Crystals of three elements: mean nearest-neighbour distance, formation energy and density

We calculated the mean nearest-neighbour distance, formation energy and density of 16 crystals of three elements. The method was PBE, and the program was SIESTA. The column for mean atomic mass needs no calculation. The formula of each crystal determines it.

```
crystal   structure  mean nearest-neighbour distance (Å)  mean atomic mass (u)  formation energy (eV/atom)  density (g/cm³)
CdPbTe2        C2/m                                3.134                   144                       -0.35              7.4
La2Se2S       P-6m2                                2.924                    94                       -1.86              4.4
Cs2MnS2        Ibam                                2.886                    77                       -1.20              3.9
GaIn3Sb4      P-43m                                2.793                   113                       -0.13              5.3
LiMgPt4         P-6                                2.757                   135                       -0.53             14.8
LiAl2Pd     Heusler                                2.654                    42                       -0.61              4.8
SrGaCu2        R-3m                                2.647                    71                       -0.25              5.5
Ni5AuSn2       Amm2                                2.601                    91                       -0.02             10.8
Al3NiAg3         Cm                                2.589                    66                       -0.19              7.0
Ni2CuSn       Pm-3m                                2.552                    75                        0.03              9.1
AlBSb2          R3m                                2.422                    70                        0.28              4.8
Y2InN3         Immm                                2.418                    56                       -1.24              6.4
ZrHfN2         Fdd2                                2.277                    74                       -1.90             10.3
Zr2HfO6        Immm                                2.211                    51                       -3.54              7.5
VWN2           Imm2                                2.129                    66                       -0.92             11.4
MoSnO5         Amm2                                1.917                    42                       -1.57              4.7
```

- The mean nearest-neighbour distance of CdPbTe2 is the largest in this set, at 3.134 Å. At the other end, MoSnO5 has a mean nearest-neighbour distance of 1.917 Å.
- Crystals with a larger mean nearest-neighbour distance tend to have a higher mean atomic mass. The trend is not strict.
- Compare LiAl2Pd with ZrHfN2. The mean nearest-neighbour distance is 2.654 Å for LiAl2Pd and 2.277 Å for ZrHfN2. The mean atomic mass, however, is 42 u for LiAl2Pd and 74 u for ZrHfN2, so that of LiAl2Pd is lower.

The volumes in this study come from PBE, which usually overestimates them slightly. The densities are therefore expected to be slightly too low.